This table gives calculated values of the electron affinity, minimum direct gap and ionisation energy for 10 films that contain antimony, obtained with HSE06@PBE in GPAW. All calculations used structures previously relaxed with PBEsol.

```
crystal          crystal structure    film  electron affinity (eV)  minimum direct gap (eV)  ionisation energy (eV)
IrSbTe(100)                 Pca2_1  16.0 Å                   4.452                     0.82                   5.165
AlGa2Sb3(110)               C222_1  17.4 Å                   3.922                     0.94                   4.832
AlGaInSb3(100)                Imm2  11.1 Å                   3.813                     1.13                   4.838
GaSb(10-10)               wurtzite  11.2 Å                   3.799                     1.22                   4.706
Ga4SbAsP2(010)                  Cm   8.0 Å                   3.798                     2.05                   5.363
NaSbTeSe(11-20)                R3m   6.3 Å                   3.774                     1.09                   4.866
Ga3SbAs2(100)                 Imm2   8.2 Å                   3.675                     1.61                   5.116
AlIn2Sb3(11-20)               P3m1   4.5 Å                   3.474                     1.87                   5.190
KSbF6(001)                   Fm-3m   4.5 Å                   3.320                     7.96                  11.268
Bi3SbTe3S3(010)                 Cm   4.2 Å                   3.189                     2.48                   5.592
```

No crystal in the table exceeds the ionisation energy of KSbF6(001), which is 11.268 eV, and none falls below that of GaSb(10-10), which is 4.706 eV. There is a general tendency for the ionisation energy to be higher where the minimum direct gap is larger. The tendency does not hold for GaSb(10-10) and IrSbTe(100). The minimum direct gap of GaSb(10-10), 1.22 eV, is larger than that of IrSbTe(100), 0.82 eV, but its ionisation energy, 4.706 eV, is lower than the 5.165 eV of IrSbTe(100).